Below are 9 crystals of space group F222 with their density, volume per atom and formation energy. The values were calculated with PBE, using VASP.

| crystal | density (g/cm³) | volume per atom (Å³) | formation energy (eV/atom) |
|---|---|---|---|
| Cd2NiAuPb2 | 10.976 | 22.563 | 0.0198 |
| VNiSi2Ge2 | 6.200 | 13.885 | 0.0146 |
| Cd2CuAuPb2 | 10.712 | 23.247 | 0.0059 |
| Cd2AgAuPb2 | 10.615 | 24.614 | -0.0284 |
| NbAl4Mo | 5.090 | 16.136 | -0.1707 |
| TiPdSi | 6.631 | 15.223 | -0.4283 |
| HfSiGe | 9.069 | 17.041 | -0.4598 |
| VAlAg4O6 | 6.729 | 12.450 | -1.1680 |
| Na4SeSO8 | 2.818 | 13.932 | -1.5930 |

The volume per atom is largest for Cd2AgAuPb2 (24.614 Å³) and smallest for VAlAg4O6 (12.450 Å³). Crystals with a higher density mostly have a larger volume per atom as well, though not without exceptions. Compare VAlAg4O6 with NbAl4Mo: density 6.729 g/cm³ against 5.090 g/cm³, volume per atom 12.450 Å³ against 16.136 Å³. The density of VAlAg4O6 is higher, and still its volume per atom is smaller. The same kind of exception occurs for Cd2NiAuPb2 and Cd2AgAuPb2. Although Cd2NiAuPb2 has the higher density of the two (10.976 g/cm³ against 10.615 g/cm³), its volume per atom is smaller: 22.563 Å³ against 24.614 Å³. Density follows from two numbers, the mean atomic mass and the volume per atom. Mass in u divided by volume in Å³, times 1.6605, gives g/cm³. Of the crystals, 3 contain cadmium. Their mean volume per atom is 23.475 Å³, that of the others 14.778 Å³.

Calculated with PBE, volumes are usually slightly larger than measured, so the densities are slightly lower than measured.